Calculated values (PBE, the unnamed code) of the band gap, Young's modulus and formation energy are listed for 9 crystals of four elements.

| crystal | band gap (eV) | Young's modulus (GPa) | formation energy (eV/atom) |
|---|---|---|---|
| La2ZrHfO7 (Imma) | 4.1 | 216.9 | -3.51 |
| LuScTa2O8 (C2) | 3.9 | 168.3 | -3.16 |
| YAlGa4N6 (Cm) | 2.0 | 200.5 | -0.72 |
| Mg2CdHgSe4 (Pmm2) | 0.9 | 40.8 | -0.83 |
| Sc4Se2SO3 (C2) | 0.8 | 92.3 | -2.37 |
| GaCuSeS (Cc) | 0.3 | 83.3 | -0.53 |
| V2MnCoSb2 (R3m) | 0.2 | 156.8 | -0.18 |
| HfTiV2Zn12 (I4/mmm) | 0.0 | 130.5 | -0.11 |
| CuHgTeS (P-4m2) | 0.0 | 30.8 | -0.09 |

In most cases, the crystal with the higher Young's modulus also has the larger band gap. V2MnCoSb2 and Mg2CdHgSe4 go against this. V2MnCoSb2 has the higher Young's modulus (156.8 GPa against 40.8 GPa), yet its band gap is smaller: 0.2 eV against 0.9 eV. The 3 crystals that contain sulfur have a mean Young's modulus of 68.8 GPa, the others one of 152.3 GPa. PBE band gaps: usually smaller than measured. The calculations say nothing about whether every one of these crystals can be made. Some have only been described on paper.